Crystals of space group P4/nmm: density of states near the Fermi level and Fermi velocity

Each row is one of 6 crystals of space group P4/nmm. The density of states near the Fermi level and Fermi velocity come from calculations with MS2. The program was VASP. Structural relaxation was done first, with r2SCAN, not with the method used for the values here.

| crystal | DOS within 0.2 eV of the Fermi level (states/eV per atom) | mean Fermi velocity (×10⁵ m/s) |
|---|---|---|
| PdSi | 0.243 | 7.387 |
| TiAu | 0.525 | 4.262 |
| NbAg | 0.769 | 4.101 |
| TiHg | 0.749 | 3.676 |
| TiPt | 1.037 | 3.401 |
| TiPd | 1.110 | 2.537 |

The highest Fermi velocity belongs to PdSi, with 7.387 ×10⁵ m/s. The lowest Fermi velocity belongs to TiPd, with 2.537 ×10⁵ m/s. On the whole, a crystal with a higher density of states near the Fermi level has a lower Fermi velocity. This is a tendency, not a law. NbAg is an exception. Its density of states near the Fermi level is higher than that of TiHg (0.769 states/eV per atom against 0.749 states/eV per atom). Yet its Fermi velocity is higher: 4.101 ×10⁵ m/s against 3.676 ×10⁵ m/s.